**Values of volume per atom and density for crystals of space group I-42m**

We calculated the volume per atom and density of 11 crystals of space group I-42m with SevenNet-l3i5+D3(BJ), using SevenNet 0.13.0, and collected the results in this table. The mean atomic mass column comes straight from the chemical formula, not from the calculations.

| crystal | mean atomic mass (u) | volume per atom (Å³) | density (g/cm³) |
|---|---|---|---|
| NiSi3P4 | 33.4 | 17.119 | 3.2 |
| Cu2ZnSnS4 | 54.9 | 19.518 | 4.7 |
| NaMn2InTe4 | 94.8 | 33.456 | 4.7 |
| Cs3TaO8 | 59.0 | 19.340 | 5.1 |
| NaLaZr2O6 | 44.0 | 13.725 | 5.3 |
| BaCaZr2O6 | 45.6 | 14.154 | 5.3 |
| Zn2AlAgO4 | 41.2 | 12.353 | 5.5 |
| LuY2ScO6 | 49.4 | 14.090 | 5.8 |
| CaTi2PbO6 | 43.9 | 11.741 | 6.2 |
| ScAl2BiO6 | 40.4 | 10.012 | 6.7 |
| CaHf2PbO6 | 70.0 | 13.383 | 8.7 |

Among these, NaMn2InTe4 has the largest volume per atom (33.456 Å³) and ScAl2BiO6 has the smallest volume per atom (10.012 Å³). Crystals with a higher density tend to have a smaller volume per atom.

Compare CaHf2PbO6 with CaTi2PbO6. Although the density of CaHf2PbO6 is higher (8.7 g/cm³ against 6.2 g/cm³), its volume per atom is larger, at 13.383 Å³ against 11.741 Å³. CaHf2PbO6 has the larger volume per atom but is still the denser of the two. Its atoms are heavier on average, at 70.0 u compared with 43.9 u for CaTi2PbO6. Because density is mean atomic mass divided by volume per atom, that is enough to put CaHf2PbO6 ahead. The 8 crystals that contain oxygen have a mean volume per atom of 13.600 Å³, the others one of 23.364 Å³.